**The Young's moduli of crystals that contain tin**

For 8 crystals that contain tin I calculated the Young's moduli with PET-OMat-S, running the calculations in UPET 0.3.1. The results are in the table that follows. The mean atomic mass is given by the formula and does not depend on the calculations.

| crystal | structure | Young's modulus (GPa) | mean atomic mass (u) |
|---|---|---|---|
| CuAgAu2Sn2 | Cmcm | 55.35 | 134 |
| SnPb2Se2S | Immm | 60.40 | 121 |
| Ge2Sn3C | P3m1 | 71.77 | 86 |
| ZnSn3S4 | Pm-3m | 67.38 | 69 |
| AlFe2Sn | R-3m | 194.12 | 64 |
| Ti3Fe6Sn2C | P-3m1 | 177.53 | 61 |
| ZnSnO3 | R-3 | 97.28 | 46 |
| Si3Sn3N8 | R3 | 208.88 | 39 |

I find the highest Young's modulus for Si3Sn3N8, 208.88 GPa, and the lowest for CuAgAu2Sn2, 55.35 GPa. On the whole, the Young's modulus is lower where the mean atomic mass is higher, though not in every case. Compare AlFe2Sn with ZnSnO3. Although AlFe2Sn has the higher mean atomic mass, 64 u against 46 u, its Young's modulus of 194.12 GPa is higher than that of ZnSnO3, 97.28 GPa.